For 12 crystals of two elements, elastic constant C12, elastic constant C33 and mean nearest-neighbour distance were calculated with SevenNet-0 using SevenNet 0.13.0 and are tabulated below.

```
crystal  structure  C12 (GPa)  C33 (GPa)  mean nearest-neighbour distance (Å)
PtPb2         P31m         35         31                                2.864
LiBi        P4/mmm         42         35                                3.181
CdFe        P6/mmm         55        127                                2.681
Y2S3         P-3m1         67         61                                2.720
Au3Bi2       P-3m1         82         81                                2.906
CoCu8       I4/mmm        101        170                                2.534
CuH       wurtzite        114         31                                1.728
NiPt        P4/mmm        126        292                                2.641
Pt2Ru3      I4/mmm        140        294                                2.727
Ta3Cu2      I4/mmm        193        229                                2.711
V3Cu2       I4/mmm        213        301                                2.553
Al2Ru5        R-3m        273        194                                2.579
```

Crystals with a higher elastic constant C33 mostly have a higher elastic constant C12. CdFe is an exception: its elastic constant C33 is higher than that of CuH (127 GPa against 31 GPa), yet its elastic constant C12 is lower (55 GPa against 114 GPa).